The band gap and formation energy of crystals that contain lead

The table below lists the band gap and formation energy of 17 crystals that contain lead, all calculated with r2SCAN in GPAW 26.7.0.

| crystal | band gap (eV) | formation energy (eV/atom) |
|---|---|---|
| HfSn2Pb3S9 (Cmmm) | 0.00 | -0.565 |
| ScPbBiTe4 (I-4m2) | 0.00 | -0.605 |
| Si5GePb2 (Cmm2) | 0.00 | 0.250 |
| Ge2PbC3 (P3m1) | 0.00 | 0.886 |
| MnCo2Pb (Heusler) | 0.00 | 0.175 |
| CdSn2Pb3Se6 (Cmmm) | 0.00 | -0.566 |
| CdPbO3 (R-3c) | 0.00 | -0.927 |
| Si3Ge5Pb2 (C2) | 0.23 | 0.131 |
| SnPb5Se6 (C2/m) | 0.36 | -0.626 |
| Zr2HfPb3Se9 (P3m1) | 0.41 | -1.034 |
| Pb6SeS5 (P2/m) | 0.60 | -0.680 |
| Cd2Pb2TeSeS2 (Amm2) | 1.02 | -0.548 |
| CdPbSeS (P6_3mc) | 1.40 | -0.636 |
| HfSi2PbO8 (Imm2) | 2.05 | -2.397 |
| CaSn2PbO6 (Fm-3m) | 2.43 | -1.942 |
| HfPbO3 (cubic perovskite) | 2.90 | -2.714 |
| HfSn2Pb3O9 (Cmmm) | 3.15 | -1.949 |

There is a clear tendency here for a larger band gap to come with a lower formation energy. The trend does not hold for Cd2Pb2TeSeS2 and CdPbO3. With 1.02 eV against 0.00 eV, Cd2Pb2TeSeS2 is the one whose band gap is larger, but its formation energy is higher (-0.548 eV/atom against -0.927 eV/atom). A further case involves Si3Ge5Pb2 and ScPbBiTe4: although Si3Ge5Pb2 has the larger band gap, 0.23 eV to the 0.00 eV of ScPbBiTe4, the formation energy of Si3Ge5Pb2 is higher, 0.131 eV/atom against -0.605 eV/atom. Split the table in two. The 5 crystals that contain oxygen average 2.11 eV in band gap, the others 0.33 eV.